### Calculated band gaps for crystals that contain iodine

Here are 10 crystals that contain iodine with their band gaps. The values come from PBEsol calculations run in GPAW. Structural relaxation was done separately, with PBE, before any of these values were calculated. The mean atomic mass isn't a calculated result. It follows directly from the formula.

| crystal | structure | band gap (eV) | mean atomic mass (u) |
|---|---|---|---|
| CsAuI3 | I4/mmm | 0.730 | 142.12 |
| Cs4TiSnI12 | R-3m | 0.467 | 123.39 |
| Cs2Pb2I3Br3 | Pmm2 | 1.540 | 130.06 |
| Cs2AgAuI3Cl3 | Fmm2 | 0.853 | 105.77 |
| Nb2Se8I | I422 | 0.000 | 85.86 |
| Na3SI | Pm-3m | 2.404 | 45.59 |
| K5I2N | P4/mmm | 0.000 | 57.91 |
| MnNiPI | P3m1 | 0.000 | 67.88 |
| Hg3SI | Pm-3m | 0.000 | 152.15 |
| Ca3As4P2I4 | P3m1 | 0.000 | 76.11 |

There's no clear trend linking the band gap to the mean atomic mass among these crystals.